# Point defects in crystals that contain cobalt: calculated change in volume per atom, distance to the site's neighbours and maximum atomic spin moment

This table collects the calculated change in volume per atom, distance to the site's neighbours and maximum atomic spin moment of 8 point defects in crystals that contain cobalt. Quantum ESPRESSO serves for all calculations, which use PBEsol.

| crystal | crystal structure | defect | change in volume (%) | mean distance to neighbours (Å) | max. spin moment of an atom (μB) |
|---|---|---|---|---|---|
| FeCo | CsCl type | 25% Ru | 5.0 | 2.4646 | 2.8 |
| Fe7Co | Im-3m | 14.3% Zn | 3.0 | 2.4475 | 2.5 |
| Fe9Co7 | Pm-3m | 11.1% Ru | 2.1 | 2.4814 | 2.8 |
| NaCoCl3 | Cmcm | Pb-doped, cell of 30 atoms | 1.3 | 2.9437 | 2.4 |
| CoNi | P4/mmm | 25% Fe | 0.9 | 2.4582 | 2.6 |
| Al7Co | P-6m2 | Ni-doped, cell of 32 atoms | 0.2 | 2.4336 | 0.0 |
| CoCO3 | R-3c | 12.5% B | −0.1 | 1.3825 | 2.5 |
| HfCoSi | half-Heusler | W-doped, cell of 24 atoms | −1.8 | 2.3530 | 0.0 |

The change in volume per atom and the maximum atomic spin moment follow a common trend: where the change in volume per atom is larger, the maximum atomic spin moment is usually larger too. Fe7Co with 14.3% Zn and CoNi with 25% Fe illustrate a departure: the change in volume per atom is 3.0 % for Fe7Co with 14.3% Zn and 0.9 % for CoNi with 25% Fe, but the maximum atomic spin moment of Fe7Co with 14.3% Zn (2.5 μB) is smaller than that of CoNi with 25% Fe (2.6 μB).